## Values of Fermi velocity, volume per atom and density in a set of crystals that contain nitrogen

The table lists the Fermi velocity, volume per atom and density of 8 crystals that contain nitrogen, calculated with optB88-vdW in CP2K.

| crystal | mean Fermi velocity (×10⁵ m/s) | volume per atom (Å³) | density (g/cm³) |
|---|---|---|---|
| TaNbN2 (P-3m1) | 4.1 | 10.98 | 11.412 |
| TiN (zinc blende) | 4.9 | 12.14 | 4.232 |
| Nb2CN (P4/mmm) | 7.5 | 11.21 | 7.847 |
| In2PN (P-6m2) | 2.2 | 25.72 | 4.432 |
| ZrWN2 (R-3m) | 6.0 | 11.04 | 11.392 |
| MoN (NiAs type) | 3.3 | 10.33 | 8.837 |
| TaMoCN (P3m1) | 3.5 | 10.80 | 11.648 |
| TaNbCN (R3m) | 7.7 | 11.08 | 11.231 |

MoN sits at the bottom of the volume per atom range with 10.33 Å³, and In2PN at the top with 25.72 Å³. A larger volume per atom mostly goes with a lower density, though not in every case. Compared with MoN, TaNbN2 has a larger volume per atom (10.98 Å³ versus 10.33 Å³) and yet a higher density (11.412 g/cm³ versus 8.837 g/cm³). TaNbN2 has heavier atoms than MoN, with 75.5 u on average against 55.0 u. That is why it is the denser crystal despite its larger volume per atom.